# Minimum optical phonon frequency and Fermi velocity across a set of crystals that contain zinc

This section looks at 13 crystals that contain zinc. For each of them, the minimum optical phonon frequency and Fermi velocity were calculated with PBEsol, using Quantum ESPRESSO.

| crystal | structure | min. optical phonon at Γ (cm⁻¹) | mean Fermi velocity (×10⁵ m/s) |
|---|---|---|---|
| ZnAlPd | half-Heusler | 183.57 | 10.4 |
| Li3Zn | Fm-3m | 183.21 | 7.5 |
| ZnAlAu | half-Heusler | 160.91 | 12.1 |
| NbZn3 | Cu3Au type | 149.24 | 5.5 |
| ZrZnCu2 | Heusler | 141.33 | 5.6 |
| LiZnCu2 | Heusler | 140.97 | 11.0 |
| Zn2NiAu | Heusler | 117.56 | 8.3 |
| HfZn3 | Cu3Au type | 112.17 | 5.0 |
| ZnAu | Fd-3m | 101.38 | 14.2 |
| ZnCd | Fd-3m | 81.25 | 15.1 |
| ZnCuO2 | P3m1 | 76.00 | 2.2 |
| NaZn2 | P6/mmm | 71.75 | 10.1 |
| ZnCuN | half-Heusler | -237.14 | 2.4 |

ZnAlPd has the highest minimum optical phonon frequency in the table (183.57 cm⁻¹), while the lowest minimum optical phonon frequency belongs to ZnCuN (-237.14 cm⁻¹). For this set of crystals, the Fermi velocity does not follow the minimum optical phonon frequency in any obvious way. If the table is split, the 4 crystals that contain copper give a mean minimum optical phonon frequency of 30.29 cm⁻¹, and the remaining crystals give 129.00 cm⁻¹. The Fermi velocity of ZrZnCu2 is 5.6 ×10⁵ m/s and that of LiZnCu2 is 11.0 ×10⁵ m/s, a clear difference, even though their minimum optical phonon frequency is nearly the same (141.33 cm⁻¹ and 140.97 cm⁻¹).

When a phonon frequency in this table is negative, it is really an imaginary frequency. This means the structure, as it is arranged here, is not stable.